Calculations with PBEsol in the unnamed plane-wave code give the elastic constant C12 and basal-plane phonon-limited resistivity at 300 K of the 20 crystals that contain niobium shown in the table.

| crystal | structure | C12 (GPa) | basal-plane phonon-limited resistivity at 300 K (μΩ cm) |
|---|---|---|---|
| BaNaNb2O6 | P4/mmm | 156.2 | 14 |
| Ta2NbCN2 | P-6m2 | 208.2 | 15 |
| NbCo6Mo | P-6m2 | 192.5 | 17 |
| HfTaNb2C4 | I-4m2 | 107.8 | 18 |
| HfNbC2 | I4_1/amd | 106.3 | 18 |
| Nb4MoC2N3 | P-6m2 | 243.3 | 20 |
| NbVCS | R3m | 99.5 | 20 |
| TiNbMoC2 | R3m | 101.2 | 21 |
| Nb4MoCN4 | P3m1 | 205.9 | 25 |
| Nb4VC2N3 | P-6m2 | 207.4 | 26 |
| Nb2WCN2 | P-6m2 | 245.4 | 26 |
| TiNbMo2N4 | P3m1 | 207.4 | 34 |
| Nb2V2CN3 | P3m1 | 202.2 | 34 |
| TiNbN | P3m1 | 146.0 | 43 |
| ZrNbSi2 | R-3m | 78.9 | 46 |
| Hf2Nb2C3 | I4/mmm | 150.7 | 59 |
| TiNbN2 | P-3m1 | 193.7 | 61 |
| NbVN2 | P3m1 | 207.5 | 76 |
| HfTi2NbN4 | P-6m2 | 167.6 | 85 |
| Zr2HfNbN4 | P-6m2 | 158.8 | 95 |

The basal-plane phonon-limited resistivity at 300 K ranges from 14 μΩ cm for BaNaNb2O6 to 95 μΩ cm for Zr2HfNbN4. Within this set, the basal-plane phonon-limited resistivity at 300 K does not follow the elastic constant C12 in any clear way. The elastic constant C12 hardly separates NbCo6Mo (192.5 GPa) from TiNbN2 (193.7 GPa). The basal-plane phonon-limited resistivity at 300 K does: 17 μΩ cm against 61 μΩ cm. Split the table into the 11 crystals that contain carbon and the rest. The mean basal-plane phonon-limited resistivity at 300 K is 26 μΩ cm for the first group and 52 μΩ cm for the second.